Below you find the work function, density of states near the Fermi level, band gap and surface energy for 8 films that contain indium. The numbers are calculated values. We used PBEsol in VASP.

| crystal | crystal structure | film | work function (eV) | DOS within 0.2 eV of the Fermi level (states/eV per atom) | band gap (eV) | surface energy (J/m²) |
|---|---|---|---|---|---|---|
| MgIn(110) | P4/mmm | 18.3 Å | 3.96 | 0.42 | 0.00 | 0.7 |
| TiIn(110) | P4/mmm | 6.3 Å | 4.18 | 1.45 | 0.00 | 1.4 |
| InAuSn(10-11) | R-3m | 8.0 Å | 4.20 | 0.34 | 0.00 | 0.7 |
| In2AuSb2(001) | P2/c | 8.6 Å | 4.30 | 0.38 | 0.00 | 0.5 |
| InAgSn(010) | Amm2 | 5.2 Å | 4.14 | 0.50 | 0.00 | 0.7 |
| In4CuAg(100) | I422 | 6.8 Å | 4.18 | 0.40 | 0.00 | 0.6 |
| InRh(110) | CsCl type | 13.5 Å | 4.74 | 0.39 | 0.00 | 1.2 |
| In5Sn(10-10) | R32 | 6.6 Å | 4.01 | 0.48 | 0.00 | 0.4 |

The surface energy spans a range from 0.4 J/m² for In5Sn(10-10) to 1.4 J/m² for TiIn(110). In this table, the density of states near the Fermi level and the surface energy show no clear relation.